Calculations with PBE in GPAW provide the band gap and formation energy of the 11 crystals that contain scandium shown in the table below. It should be kept in mind that the mean atomic mass is determined by the formula, not by the calculations.

\begin{tabular}{lrrrr}
\hline
crystal & structure & band gap (eV) & formation energy (eV/atom) & mean atomic mass (u) \\
\hline
Sc2Zr3Al3 & Amm2 & 0.00 & -0.1608 & 55.6 \\
ScInN2 & Pmmn & 1.69 & -0.7568 & 46.9 \\
ScInN2 & Amm2 & 0.86 & -0.7402 & 46.9 \\
ScInAg2 & Heusler & 0.00 & -0.3270 & 93.9 \\
ScV & CsCl type & 0.00 & 0.3290 & 47.9 \\
ScAl2BAs4 & P3m1 & 0.25 & -0.2440 & 51.2 \\
ScTl3F6 & Fm-3m & 3.17 & -2.6151 & 77.2 \\
ScZn5 & P6/mmm & 0.00 & -0.2027 & 62.0 \\
ScInGeSe4 & I-4m2 & 0.00 & -0.7345 & 78.3 \\
Y9Sc2InN12 & C2/m & 0.53 & -1.5522 & 48.9 \\
Y2ScAl2In3N8 & Cmm2 & 0.25 & -0.6668 & 45.8 \\
\hline
\end{tabular}

The table shows a broad inverse tendency: where the band gap is larger, the formation energy is usually lower. One departure concerns ScAl2BAs4 and ScInGeSe4. With a band gap of 0.25 eV, ScAl2BAs4 exceeds ScInGeSe4 (0.00 eV), while its formation energy, at −0.2440 eV/atom, is higher than that of ScInGeSe4, at −0.7345 eV/atom. Of the crystals listed, ScV has the highest formation energy, at 0.3290 eV/atom, and ScTl3F6 the lowest formation energy, at −2.6151 eV/atom.